The values below are calculated, not measured. They give the surface energy, ionisation energy, mean nearest-neighbour distance and band gap of 6 films that contain lead, from PBEsol runs in SIESTA 5.4.2.

```
crystal	crystal structure	film	surface energy (J/m²)	ionisation energy (eV)	mean nearest-neighbour distance (Å)	band gap (eV)
PbF2(010)	Pnma	3.9 Å	0.4	6.687	2.34	4.61
PbSO3(010)	P2_1/m	8.0 Å	0.6	5.973	1.76	2.46
Pb2SeS(11-20)	R-3m	4.3 Å	0.3	4.768	2.76	1.70
Pb5Te2Se3(110)	C2/m	8.3 Å	0.5	4.669	2.94	0.99
GePb2C(11-20)	R3m	4.1 Å	0.5	4.431	2.37	0.54
SnPbSe2(100)	P4/nmm	6.5 Å	0.5	4.423	2.75	0.33
```

Of all crystals here, PbF2(010) has the largest band gap. Its value is 4.61 eV. The smallest band gap belongs to SnPbSe2(100), with 0.33 eV. Sorted by ionisation energy, the crystals stand in exactly the same order as sorted by band gap. There is no exception. The band gap averages 1.01 eV over the 3 crystals that contain selenium. Over the other crystals it averages 2.54 eV.